The table below gives calculated net spin moments per atom for 16 crystals that contain cadmium, obtained with LDA as implemented in FLEUR. The crystal structures had been relaxed beforehand with PBE, not with the method used for these calculations. Please note that the mean atomic mass is fixed by the formula alone and is not one of the calculated quantities.

```
crystal             mean atomic mass (u)  net moment per atom (μB)
Al3CdNi12 (P4/mmm)                  56.1                      0.14
CdCuO2 (R3m)                        52.0                      0.00
MnCd (CsCl type)                    83.7                      0.00
CdCoO2 (P4/mmm)                     50.8                      0.75
MnCd3O4 (Pm-3m)                     57.0                      0.61
CdFe (P6/mmm)                       84.1                      0.00
EuCd2Sb2 (P-3m1)                   124.1                      1.39
MnCdO2 (P4/mmm)                     49.8                      1.24
PrCd3 (R-3m)                       119.5                      0.00
EuCd2SbAs (P3m1)                   114.7                      1.39
MnCd2Rh (Heusler)                   95.7                      0.89
Mn2CdSnO6 (R3)                      43.7                      0.79
Mn2ZnCdO4 (P4/mmm)                  44.0                      1.22
EuCd2SbAs (P-3m1)                  114.7                      1.39
CdNiO2 (R-3m)                       50.8                      0.49
EuCd2As2 (P-3m1)                   105.3                      1.39
```

The mean atomic mass of a crystal here gives little indication of its net spin moment per atom. The mean net spin moment per atom is 1.39 μB for the 4 crystals that contain europium and 0.51 μB for those that do not.